## Volume per atom, density and minimum direct gap across crystals of space group P4/mmm that contain oxygen

16 crystals of space group P4/mmm that contain oxygen listed. Their volume per atom, density and minimum direct gap were calculated with r2SCAN, run in VASP. Mean atomic mass was taken from the chemical formula. No calculation involved.

```json
[
  {"crystal": "Mg2ZnCdO4", "volume per atom (Å³)": 10.7, "density (g/cm³)": 5.648, "minimum direct gap (eV)": 2.968, "mean atomic mass (u)": 36.3},
  {"crystal": "Zr3TiO8", "volume per atom (Å³)": 10.6, "density (g/cm³)": 5.878, "minimum direct gap (eV)": 1.923, "mean atomic mass (u)": 37.5},
  {"crystal": "Ca2HfTiO6", "volume per atom (Å³)": 12.5, "density (g/cm³)": 5.331, "minimum direct gap (eV)": 2.540, "mean atomic mass (u)": 40.3},
  {"crystal": "Ba2SrTi3O9", "volume per atom (Å³)": 12.5, "density (g/cm³)": 5.750, "minimum direct gap (eV)": 2.410, "mean atomic mass (u)": 43.3},
  {"crystal": "CsNaNb2O6", "volume per atom (Å³)": 13.1, "density (g/cm³)": 5.527, "minimum direct gap (eV)": 1.869, "mean atomic mass (u)": 43.8},
  {"crystal": "HfAl2SnO6", "volume per atom (Å³)": 10.0, "density (g/cm³)": 7.437, "minimum direct gap (eV)": 2.536, "mean atomic mass (u)": 44.7},
  {"crystal": "CaCdO2", "volume per atom (Å³)": 13.5, "density (g/cm³)": 5.677, "minimum direct gap (eV)": 1.757, "mean atomic mass (u)": 46.1},
  {"crystal": "BaHfAl2O6", "volume per atom (Å³)": 10.4, "density (g/cm³)": 7.454, "minimum direct gap (eV)": 2.984, "mean atomic mass (u)": 46.6},
  {"crystal": "La2MgGeO6", "volume per atom (Å³)": 11.6, "density (g/cm³)": 6.745, "minimum direct gap (eV)": 3.550, "mean atomic mass (u)": 47.1},
  {"crystal": "LaMgNO", "volume per atom (Å³)": 15.3, "density (g/cm³)": 5.239, "minimum direct gap (eV)": 1.137, "mean atomic mass (u)": 48.3},
  {"crystal": "Sr3ZrSn2O9", "volume per atom (Å³)": 13.7, "density (g/cm³)": 5.924, "minimum direct gap (eV)": 3.043, "mean atomic mass (u)": 49.0},
  {"crystal": "Ba4Zr3TiO12", "volume per atom (Å³)": 14.4, "density (g/cm³)": 6.134, "minimum direct gap (eV)": 2.450, "mean atomic mass (u)": 53.1},
  {"crystal": "SrCaHf2O6", "volume per atom (Å³)": 13.7, "density (g/cm³)": 7.062, "minimum direct gap (eV)": 4.656, "mean atomic mass (u)": 58.1},
  {"crystal": "ZrTi2Pb3O9", "volume per atom (Å³)": 12.9, "density (g/cm³)": 8.173, "minimum direct gap (eV)": 1.968, "mean atomic mass (u)": 63.5},
  {"crystal": "Ba4Hf5PbO15", "volume per atom (Å³)": 14.3, "density (g/cm³)": 8.748, "minimum direct gap (eV)": 4.026, "mean atomic mass (u)": 75.6},
  {"crystal": "Ba2SO", "volume per atom (Å³)": 28.0, "density (g/cm³)": 4.792, "minimum direct gap (eV)": 1.965, "mean atomic mass (u)": 80.7}
]
```

Where the mean atomic mass is higher, the volume per atom is mostly larger as well. BaHfAl2O6 and Ca2HfTiO6 go against this. Mean atomic mass: 46.6 u for BaHfAl2O6, 40.3 u for Ca2HfTiO6. Volume per atom: 10.4 Å³ for BaHfAl2O6, 12.5 Å³ for Ca2HfTiO6. So BaHfAl2O6 has the higher mean atomic mass but the smaller volume per atom. Volume per atom runs from 10.0 Å³ for HfAl2SnO6 up to 28.0 Å³ for Ba2SO.